### Sheets that contain iodine: electron affinity, energy above the bulk and band gap

Here we look at 10 sheets that contain iodine. For each one, the table gives the electron affinity, energy above the bulk and band gap, calculated with PBE+D3(BJ) using VASP.

| crystal | form | electron affinity (eV) | energy above the bulk (J/m²) | band gap (eV) |
|---|---|---|---|---|
| YIO | 2 layers | 2.8 | 0.300 | 3.5 |
| NbI2O | 2 layers | 4.4 | 0.296 | 0.8 |
| NaGeI3 | single layer | 3.2 | 0.279 | 2.8 |
| LiInI2Br2 | 2 layers | 5.1 | 0.223 | 1.6 |
| SbI3 | 3 layers | 3.9 | 0.222 | 2.0 |
| BiI3 | 4 layers | 4.0 | 0.215 | 2.4 |
| SnPbI4 | 2 layers | 3.8 | 0.205 | 2.1 |
| PbI2 | 3 layers | 3.8 | 0.202 | 2.3 |
| MgPb3I8 | single layer | 3.5 | 0.199 | 2.7 |
| SnPb3I8 | single layer | 3.8 | 0.194 | 2.2 |

Crystals with a larger electron affinity mostly have a smaller band gap. Here is one case that does not fit: the electron affinity is 4.0 eV for BiI3 and 3.8 eV for SnPbI4, while the band gap is 2.4 eV for BiI3 and 2.1 eV for SnPbI4, so BiI3 has the larger band gap of the two. The largest band gap belongs to YIO (3.5 eV), and the smallest to NbI2O (0.8 eV).